Mean nearest-neighbour distance, formation energy and Fermi velocity across crystals of two elements

We calculate the mean nearest-neighbour distance, formation energy and Fermi velocity of 17 crystals of two elements with r2SCAN, using the unnamed plane-wave code, and collect the results below.

| crystal | mean nearest-neighbour distance (Å) | formation energy (eV/atom) | mean Fermi velocity (×10⁵ m/s) |
|---|---|---|---|
| In2Bi (P6/mmm) | 3.2225 | 0.11 | 10.35 |
| MgPb (R-3m) | 3.1323 | -0.09 | 13.96 |
| Zr3Si (Cu3Au type) | 3.0433 | -0.38 | 3.78 |
| Mg2Sb (antifluorite) | 2.9724 | -0.19 | 7.85 |
| Hf2Au (I4/mmm) | 2.9649 | -0.46 | 5.51 |
| LaGa (Cmcm) | 2.9304 | -0.69 | 2.33 |
| TiTa (P-3m1) | 2.8802 | 0.16 | 3.04 |
| InAg (C2/m) | 2.8485 | 0.01 | 12.73 |
| TaW (CsCl type) | 2.7939 | -0.10 | 6.95 |
| ThSi2 (I4/mmm) | 2.7433 | -0.24 | 6.31 |
| MgPd (CsCl type) | 2.7338 | -0.72 | 8.36 |
| Sn2C (antifluorite) | 2.7333 | 1.50 | 7.89 |
| AlAu (Cmmm) | 2.6427 | -0.26 | 13.67 |
| GeSn (P-3m1) | 2.6264 | 0.15 | 4.36 |
| NiRu (R-3m) | 2.5650 | 0.20 | 4.06 |
| NiH (rock salt) | 1.8400 | -0.01 | 4.45 |
| FeN (zinc blende) | 1.8162 | -0.02 | 4.08 |

MgPb has the highest Fermi velocity in the table, at 13.96 ×10⁵ m/s, and LaGa the lowest, at 2.33 ×10⁵ m/s. The mean nearest-neighbour distance gives no useful indication of the Fermi velocity here. With a mean nearest-neighbour distance of 2.6427 Å for AlAu and 2.6264 Å for GeSn, the two match closely, yet their Fermi velocities differ clearly: 13.67 ×10⁵ m/s against 4.36 ×10⁵ m/s. Averaged over the 3 crystals that contain magnesium, the Fermi velocity is 10.06 ×10⁵ m/s. The other crystals average 6.39 ×10⁵ m/s.